# Crystals that contain aluminium compared by minimum direct gaps

In this section we look at 11 crystals that contain aluminium, whose minimum direct gaps were calculated with PBE0 in VASP and are given in the table below. The geometries entering these calculations come from a prior relaxation with PBE. Only the mean atomic mass stands apart from the calculated values, because it is determined by the formula. Whether all of these crystals can be made is not something calculations of this kind reveal, and some exist only on paper.

| crystal | minimum direct gap (eV) | mean atomic mass (u) |
|---|---|---|
| La2ScAlO6 (R-3) | 6.907 | 44.58 |
| Sc2AlGaO6 (Cm) | 6.058 | 28.26 |
| AlSb (zinc blende) | 2.719 | 74.37 |
| AlIn4BiP4 (Cm) | 0.575 | 81.91 |
| Al4C3 (R-3m) | 3.642 | 20.57 |
| AlBiSe3 (R3c) | 2.374 | 94.58 |
| Al2SiO5 (C2/c) | 8.078 | 20.26 |
| AlP (zinc blende) | 4.688 | 28.98 |
| YScAl2N4 (Pmm2) | 2.802 | 30.48 |
| AlF3 (R-3c) | 10.709 | 20.99 |
| Al2Ga3N5 (I-4m2) | 4.282 | 33.32 |

We can see a general tendency here: where the minimum direct gap is larger, the mean atomic mass is mostly lower. The tendency does not hold for La2ScAlO6 and Al4C3. With a larger minimum direct gap (6.907 eV against 3.642 eV), La2ScAlO6 still has a higher mean atomic mass (44.58 u against 20.57 u). The 3 crystals that contain oxygen have a mean minimum direct gap of 7.014 eV, while the remaining ones average 3.974 eV. The minimum direct gap is largest for AlF3, where it reaches 10.709 eV, and smallest for AlIn4BiP4, where it comes to 0.575 eV.